# Calculated density of states near the Fermi level and defect formation energy for oxygen interstitials

Below are 9 oxygen interstitials. For each, the density of states near the Fermi level and defect formation energy were calculated with PBE, using Quantum ESPRESSO 7.5.

```
crystal   crystal structure                                                                     defect  DOS within 0.4 eV of the Fermi level (states/eV per atom)  defect formation energy (eV)
VAlAg2O4              P-3m1                                           O interstitial, cell of 33 atoms                                                        0.2                          0.02
TaC                  I4/mmm  O interstitial, −1.6% biaxial strain in the (001) plane, cell of 33 atoms                                                        0.3                          2.80
Ta2N                  P-31m                                           O interstitial, cell of 28 atoms                                                        0.4                         -1.49
TiWN                   P3m1                                           O interstitial, cell of 28 atoms                                                        0.5                         -1.55
In                      fcc                                           O interstitial, cell of 28 atoms                                                        0.5                         -1.78
HfTiB2               P2_1/m                                           O interstitial, cell of 33 atoms                                                        0.5                         -2.94
W                       bcc                                           O interstitial, cell of 33 atoms                                                        0.5                          0.92
Nb5Sb4                 I4/m                                           O interstitial, cell of 28 atoms                                                        0.5                         -2.46
Ru                      hcp                                           O interstitial, cell of 37 atoms                                                        0.9                          2.09
```

The defect formation energy reaches its maximum for the O interstitial in TaC and its minimum for the O interstitial in HfTiB2. The two values are 2.80 eV and -2.94 eV. No clear connection between the defect formation energy and the density of states near the Fermi level can be seen here.

Each defect is neutral. Its energy is stated for atoms exchanged with the pure elements.